### Defect formation energy, gap between filled and empty levels and maximum shift of a host atom of point defects in crystals that contain magnesium

The table lists defect formation energy, gap between filled and empty levels and maximum shift of a host atom for 12 point defects in crystals that contain magnesium. All values were calculated with PBEsol in Quantum ESPRESSO.

| crystal | crystal structure | defect | defect formation energy (eV) | gap between filled and empty levels (eV) | max. shift of a host atom (Å) |
|---|---|---|---|---|---|
| CaMgO2 | R-3m | O interstitial, cell of 29 atoms | 1.62 | 4.23 | 0.822 |
| MgGa2O4 | spinel | O interstitial, cell of 29 atoms | 2.08 | 2.40 | 0.678 |
| Mg3ZnO4 | Pm-3m | O vacancy (next to 6 Mg), cell of 31 atoms | 6.80 | 1.44 | 0.017 |
| MgZn2O3 | P3m1 | O vacancy (site 3 of 6), cell of 35 atoms | 4.36 | 1.06 | 0.190 |
| MgZnCd2O4 | P3m1 | O vacancy (next to 1 Cd and 3 Mg), cell of 31 atoms | 4.35 | 0.75 | 0.381 |
| MgZnSn2O6 | R3 | Sn-on-Mg antisite, cell of 40 atoms | 4.76 | 0.59 | 0.213 |
| MgPbTeSe | R3m | Te vacancy, cell of 27 atoms | 1.77 | 0.44 | 0.392 |
| Mg2ZnCdO4 | P4/mmm | Cd-on-Mg antisite, cell of 32 atoms | 3.33 | 0.06 | 0.128 |
| MgZnO2 | R-3m | Li interstitial, +2.4% biaxial strain in the (0001) plane, cell of 29 atoms | 2.28 | 0.00 | 0.341 |
| MgZnCdO3 | P3m1 | Cd vacancy, cell of 23 atoms | 3.63 | 0.00 | 0.105 |
| Mg2Ti3O8 | P6_3mc | Mg vacancy (6-fold site), cell of 25 atoms | 9.53 | 0.00 | 0.170 |
| K6MgO4 | P6_3mc | Li interstitial, cell of 45 atoms | 1.14 | 0.00 | 1.313 |

The maximum shift of a host atom mostly runs against the defect formation energy. A higher defect formation energy tends to mean a smaller maximum shift of a host atom. Compare the Sn-on-Mg antisite in MgZnSn2O6 with the Cd-on-Mg antisite in Mg2ZnCdO4. The Sn-on-Mg antisite in MgZnSn2O6 has the higher defect formation energy (4.76 eV against 3.33 eV), but its maximum shift of a host atom is larger (0.213 Å against 0.128 Å). The defect formation energy of the Mg vacancy in Mg2Ti3O8 is 9.53 eV, the highest here. The defect formation energy of the Li interstitial in K6MgO4 is 1.14 eV, the lowest here. The defects are neutral. Their energies are for atoms exchanged with the pure elements.